**Crystals that contain zirconium: formation energy and volume per atom**

In this exercise we work with 8 crystals that contain zirconium, whose formation energy and volume per atom were computed at the SevenNet-l3i5 level in SevenNet. Keep in mind that the mean atomic mass follows from the formula alone.

| crystal | structure | mean atomic mass (u) | formation energy (eV/atom) | volume per atom (Å³) |
|---|---|---|---|---|
| ZrHf3O8 | Amm2 | 62.9 | -3.450 | 11.386 |
| Zr3HfO8 | Amm2 | 48.3 | -3.354 | 11.634 |
| Zr3SiO8 | P2/m | 35.8 | -3.013 | 11.973 |
| ZrHf2C2N | P-3m1 | 81.0 | -1.283 | 12.544 |
| ZrSn2Pb3O9 | Amm2 | 72.9 | -1.735 | 14.678 |
| Ba3Zr2HfO9 | P4/mmm | 61.1 | -3.281 | 15.225 |
| Zr3Cu3AuPb2 | P-62m | 119.5 | -0.141 | 19.210 |
| Zr2HfTiS6O2 | C2 | 52.8 | -1.649 | 22.616 |

Reading down the column, Zr2HfTiS6O2 has the largest volume per atom, 22.616 Å³, and ZrHf3O8 the smallest, 11.386 Å³. As a rule, though not without exceptions, a larger volume per atom goes together with a higher formation energy in this table. Compare Ba3Zr2HfO9 with ZrHf2C2N. With 15.225 Å³ against 12.544 Å³, Ba3Zr2HfO9 has the larger volume per atom, and still its formation energy is lower: -3.281 eV/atom against -1.283 eV/atom.

Not all of the crystals here need be makeable, and calculations of this kind cannot settle that. Some exist only on paper.